### Calculated linear thermal expansion coefficient at 300 K and basal-plane Drude plasma energy of crystals of space group P4/mmm

This table covers 11 crystals of space group P4/mmm. The linear thermal expansion coefficient at 300 K and basal-plane Drude plasma energy shown for each were calculated with PBEsol, with VASP 6.6.1 as the code.

| crystal | linear thermal expansion at 300 K (×10⁻⁶/K) | basal-plane Drude plasma energy (eV) |
|---|---|---|
| TaW2Mo | 4.67 | 6.937 |
| TaCo2Ir | 7.05 | 4.321 |
| PtRu | 7.70 | 8.627 |
| Al3Cu2Ru | 12.22 | 6.015 |
| NbAlRh2 | 8.04 | 6.170 |
| AuPd | 11.29 | 6.787 |
| NiRu | 8.64 | 7.721 |
| HfTiC2 | 5.95 | 3.478 |
| TiTaC2 | 5.27 | 6.250 |
| AuPt | 10.58 | 7.123 |
| NbMo3 | 5.13 | 7.767 |

The highest basal-plane Drude plasma energy in the table belongs to PtRu (8.627 eV), and the lowest to HfTiC2 (3.478 eV). In this table there is no clear relation between the linear thermal expansion coefficient at 300 K and the basal-plane Drude plasma energy.